Using the unnamed code and PBEsol, the volume per atom, elastic constant C33 and elastic constant C13 were calculated for 11 crystals of space group P-6m2. The results are tabulated below.

```
crystal     volume per atom (Å³)  C33 (GPa)  C13 (GPa)
Zr2HfTaN4                 11.303     568.45     155.56
Mn2CoIrGe2                12.841     270.12      76.72
Mg4As2Te                  29.381      64.44      15.24
TiRuWC                    12.424     514.08     174.13
VW3N4                      9.660     795.30     238.63
NbMo2CN2                  10.211     844.33     186.24
LaAlGa                    23.779      86.85      40.90
CoCu2Ag                   12.624     260.83      98.66
InNi6Sn                   12.443     328.44     123.81
ZrHf3N4                   11.511     565.34     134.85
Au2PdPt                   15.892     297.38     146.84
```

A larger volume per atom usually goes with a lower elastic constant C33 in this table. The trend does not hold for Au2PdPt and CoCu2Ag. Although the volume per atom of Au2PdPt is larger (15.892 Å³ compared with 12.624 Å³), its elastic constant C33 of 297.38 GPa is higher than the 260.83 GPa of CoCu2Ag. Of the crystals in the table, 4 contain nitrogen. Their mean volume per atom is 10.671 Å³, while that of the rest is 17.055 Å³. The volumes per atom range from 9.660 Å³ for VW3N4 to 29.381 Å³ for Mg4As2Te.